### Computed values: minimum optical phonon frequency, lattice parameter a and birefringence of crystals of space group P3m1 that contain nitrogen

Here are 11 crystals of space group P3m1 that contain nitrogen. For each one the table gives the minimum optical phonon frequency, lattice parameter a and birefringence. These are calculated values, from PBEsol runs in VASP 6.6.1.

| crystal | min. optical phonon at Γ (cm⁻¹) | a (Å) | birefringence, extraordinary less ordinary index |
|---|---|---|---|
| Ga3AlN4 | 107.18 | 3.1637 | 0.0346 |
| AlGa2N3 | 121.54 | 3.1584 | -0.0065 |
| ScAl3N4 | 119.59 | 3.1994 | -0.0043 |
| LuAl3N4 | 77.35 | 3.2318 | -0.0674 |
| GaAl3N4 | 129.72 | 3.1298 | 0.0449 |
| YAl2GaN4 | 62.38 | 3.2728 | -0.1103 |
| AlB3N4 | 196.79 | 2.6894 | 0.0495 |
| Al5GaN6 | 100.66 | 3.1097 | 0.0476 |
| AlGaB2N4 | 133.83 | 2.8554 | 0.0416 |
| Al2GaN3 | 144.55 | 3.1352 | -0.0045 |
| AlB5N6 | 154.20 | 2.6386 | 0.0491 |

Crystals with a larger lattice parameter a tend to have a lower minimum optical phonon frequency. The rule is not strict. AlGa2N3 is an exception. Its lattice parameter a is larger than that of Al5GaN6 (3.1584 Å against 3.1097 Å). Yet its minimum optical phonon frequency is higher: 121.54 cm⁻¹ against 100.66 cm⁻¹. AlB3N4 has the highest minimum optical phonon frequency in the table, at 196.79 cm⁻¹. YAl2GaN4 has the lowest minimum optical phonon frequency, at 62.38 cm⁻¹. The mean minimum optical phonon frequency is 161.61 cm⁻¹ for the 3 crystals that contain boron, and 107.87 cm⁻¹ for the rest.